Here are 6 point defects in crystals that contain copper. For each I give the maximum atomic spin moment and maximum gap near the Fermi level as I calculated them at the mBEEF level with VASP. Before these calculations I had relaxed the crystal structures with r2SCAN.

```json
[
  {"crystal": "Cu2ZnSnS4", "crystal structure": "I-42m", "defect": "Cr-doped, cell of 40 atoms", "max. spin moment of an atom (μB)": 3.67, "max. gap near the Fermi level (eV)": 0.2},
  {"crystal": "BaCu2O2", "crystal structure": "I4_1/amd", "defect": "Ni-doped, cell of 30 atoms", "max. spin moment of an atom (μB)": 0.91, "max. gap near the Fermi level (eV)": 1.3},
  {"crystal": "Cu2AgPS4", "crystal structure": "Pmn2_1", "defect": "Br-doped, cell of 32 atoms", "max. spin moment of an atom (μB)": 0.18, "max. gap near the Fermi level (eV)": 1.0},
  {"crystal": "Cu2GeO4", "crystal structure": "I4_1/amd", "defect": "S-doped, cell of 28 atoms", "max. spin moment of an atom (μB)": 0.68, "max. gap near the Fermi level (eV)": 0.6},
  {"crystal": "BaCu3O4", "crystal structure": "Cmmm", "defect": "16.7% Li", "max. spin moment of an atom (μB)": 0.56, "max. gap near the Fermi level (eV)": 0.6},
  {"crystal": "Cu2HgSiTe4", "crystal structure": "I-42m", "defect": "Bi-doped, cell of 40 atoms", "max. spin moment of an atom (μB)": 0.20, "max. gap near the Fermi level (eV)": 0.5}
]
```

The maximum atomic spin moment ranges from 0.18 μB for Br-doped Cu2AgPS4 up to 3.67 μB for Cr-doped Cu2ZnSnS4. Maximum gap near the Fermi level and maximum atomic spin moment don't seem to be connected here in any obvious way.